# Defect formation energy, outward shift of the neighbours and maximum shift of a host atom for point defects in crystals that contain silicon

Listed: defect formation energy, outward shift of the neighbours and maximum shift of a host atom of 14 point defects in crystals that contain silicon. All values were calculated with PBE in VASP 6.6.1.

```
crystal     crystal structure                                                                         defect  defect formation energy (eV)  mean outward shift of neighbours (Å)  max. shift of a host atom (Å)
SiO2                       C2                                     Si vacancy (site 3 of 4), cell of 23 atoms                          14.0                                −0.084                          0.779
Si3N4                  P6_3/m                                                   Si vacancy, cell of 41 atoms                          11.4                                 0.116                          0.184
MoSi2                    Fmmm  Mo-on-Si antisite, +0.75% biaxial strain in the (110) plane, cell of 27 atoms                           5.1                                 0.020                          0.034
SiSnC2                   P3m1                                     Sn vacancy (site 2 of 3), cell of 35 atoms                           5.0                                −0.012                          0.192
Si2SnC3                  P3m1                                     Sn vacancy (site 2 of 2), cell of 35 atoms                           4.6                                −0.056                          0.178
Hf2SiSnO8                Cmm2                                      O vacancy (site 4 of 4), cell of 23 atoms                           3.8                                −0.053                          0.443
CoNiSi4              I4_1/amd                                                   Ni vacancy, cell of 23 atoms                           2.5                                −0.095                          0.112
WSi2                   I4/mmm                                                   Si vacancy, cell of 26 atoms                           2.5                                −0.012                          0.135
SiGe2Sn                  P3m1                                     Ge vacancy (site 2 of 4), cell of 31 atoms                           2.2                                −0.252                          0.301
Si3GeSn2N8                 Pm                                      N vacancy (site 7 of 8), cell of 27 atoms                           1.1                                 0.750                          0.822
Si3Sn                    Pmma                                                   Sn vacancy, cell of 31 atoms                           1.0                                −0.330                          0.525
RuSi                    P2_13                                                   Ru vacancy, cell of 31 atoms                           0.3                                −0.069                          0.174
Si2GeSn                 P-4m2   Sn-on-Si antisite, +2.4% biaxial strain in the (001) plane, cell of 32 atoms                           0.1                                 0.167                          0.171
Si2GeC                    R3m                                             Ge-on-C antisite, cell of 28 atoms                          −1.0                                 0.324                          0.426
```

The largest outward shift of the neighbours in the table is found for the N vacancy in Si3GeSn2N8 (0.750 Å), the smallest for the Sn vacancy in Si3Sn (−0.330 Å). Sorting by the defect formation energy gives no clear ordering of the outward shift of the neighbours. A mean outward shift of the neighbours of 0.247 Å is found for the 4 crystals that contain germanium, against −0.058 Å for the rest. Defect energies are given for neutral defects, with atoms exchanged with the pure elements.